Using PBE in VASP 6.6.1, we computed the Young's modulus, band gap and Poisson's ratio of 7 crystals that contain indium. The table summarizes what came out.

| crystal | structure | Young's modulus (GPa) | band gap (eV) | Poisson's ratio |
|---|---|---|---|---|
| InPd | CsCl type | 77.5 | 0.00 | 0.3859 |
| Mg2In2O5 | P6_3/mmc | 117.8 | 1.41 | 0.3449 |
| ScInSiGeO7 | P1 | 145.2 | 3.14 | 0.3258 |
| Al2GaInSb4 | I-42m | 66.1 | 0.37 | 0.2564 |
| NaInS | P4/mmm | 33.5 | 0.00 | 0.2486 |
| Ga2InP3 | P6_3mc | 103.2 | 0.80 | 0.2482 |
| La3InN | Pm-3m | 104.7 | 0.00 | 0.2360 |

In most rows, a higher Young's modulus is paired with a larger band gap. Treat this as a tendency, not a rule. La3InN and Al2GaInSb4 go against this tendency. The Young's modulus of La3InN (104.7 GPa) is higher than that of Al2GaInSb4 (66.1 GPa), yet its band gap (0.00 eV) is smaller than the band gap of Al2GaInSb4 (0.37 eV).